## Table of defect formation energy and gap between filled and empty levels for point defects in crystals that contain nitrogen

Below are 13 point defects in crystals that contain nitrogen. The defect formation energy and gap between filled and empty levels in the table come from r2SCAN calculations run in VASP.

```
crystal     crystal structure                                             defect  defect formation energy (eV)  gap between filled and empty levels (eV)
Si5GeN8                   I-4  Ge-on-Si antisite (site 1 of 2), cell of 56 atoms                         2.616                                      4.27
Si2GeN4                P2_1/m  Ge-on-Si antisite (site 1 of 2), cell of 28 atoms                         2.742                                      4.22
Y2Sc3InN6                C2/m                 In-on-Y antisite, cell of 24 atoms                         4.109                                      1.38
Sc4InN5                  R-3m  In-on-Sc antisite (site 2 of 2), cell of 30 atoms                         4.630                                      1.05
YGaIn2N4                   Cm                 Ga-on-Y antisite, cell of 32 atoms                         2.196                                      0.76
AlIn3N4                    Pm                  Ar interstitial, cell of 33 atoms                         6.051                                      0.63
ScAlN2                 Pna2_1                       Al vacancy, cell of 31 atoms                         9.531                                      0.60
ScAl2InN4                P3m1         Al vacancy (site 2 of 2), cell of 31 atoms                         8.613                                      0.56
AlGa2N3                    Cm          N vacancy (site 6 of 6), cell of 35 atoms                         5.370                                      0.31
Ga3In2N5                  R3m                   N interstitial, cell of 31 atoms                         3.600                                      0.00
In5As2P2N                 R3m         In vacancy (site 5 of 5), cell of 29 atoms                         4.175                                      0.00
Al2GaIn3N6               P3m1                   H interstitial, cell of 37 atoms                         1.913                                      0.00
AlGa3P2N2                  Cm                   H interstitial, cell of 33 atoms                         1.075                                      0.00
```

In this table the defect formation energy and the gap between filled and empty levels show no clear relation. Averaged over the 5 entries that contain gallium, the gap between filled and empty levels is 0.21 eV. The remaining crystals average 1.59 eV.

Defects are taken as neutral, and atoms removed or added are exchanged with the pure elements.